**Calculated effective electron mass and density of crystals of space group P-43m**

Calculated effective electron mass and density for 15 crystals of space group P-43m are given in the table. The calculations used PBE as implemented in Quantum ESPRESSO.

```
crystal      electron mass (mₑ)  density (g/cm³)
B4P3N                      0.47              3.1
Ge3C5                      0.34              5.6
MgZn3O4                    0.21              4.8
GaAl3N4                    0.36              3.9
Li4SO                      0.44              1.2
MgCd3O4                    0.11              5.6
Li4Zn4AsP3                 0.26              3.9
Na3LiBr4                   0.41              2.5
V4Co4Si3Sn                 0.44              6.3
Al4AsP3                    0.30              2.7
GaAl3As4                   0.14              4.0
Ga4AsP3                    0.09              4.3
ZrHf3O8                    1.07              9.3
Zr4Co4Bi3Sb                1.68              9.5
Mg4HfN4                    0.34              4.6
```

The density ranges from 1.2 g/cm³ for Li4SO to 9.5 g/cm³ for Zr4Co4Bi3Sb. In this set of crystals, the effective electron mass and the density do not appear to be related in any clear way. For the 3 crystals that contain lithium, the density averages 2.5 g/cm³. The remaining crystals average 5.3 g/cm³. These results say nothing about whether all the crystals can be made, and a number of them are purely hypothetical.